## Computed band gaps for crystals of two elements

Using GPAW, PBE0@PBE calculations were carried out for 10 crystals of two elements. The table holds their calculated band gaps. The calculations used structures relaxed beforehand with PBE+D3(BJ). Unlike the other columns, the mean atomic mass came from the formula rather than from the calculations.

```
crystal           band gap (eV)  mean atomic mass (u)
BeF2 (Ibam)               11.32                  15.7
BeCl2 (Ibam)               8.66                  26.6
BeBr2 (Ibam)               7.28                  56.3
AsF5 (I4/m)                6.86                  28.3
BeI2 (Ibam)                5.51                  87.6
BaI2 (CdI2 type)           5.13                 130.4
BaI2 (Pnma)                4.94                 130.4
CdCl2 (fluorite)           3.55                  61.1
InSe (C2/m)                1.65                  96.9
As2Te3 (C2/m)              0.96                 106.5
```

Of all entries, BeF2 gave the largest band gap (11.32 eV) and As2Te3 the smallest (0.96 eV). In general, the band gap was smaller where the mean atomic mass was higher. BaI2 (CdI2 type) (mean atomic mass 130.4 u, band gap 5.13 eV) and InSe (mean atomic mass 96.9 u, band gap 1.65 eV) did not fit: the crystal with the higher mean atomic mass had the larger band gap. The 4 crystals that contain beryllium had a mean band gap of 8.19 eV. The others had a mean of 3.85 eV.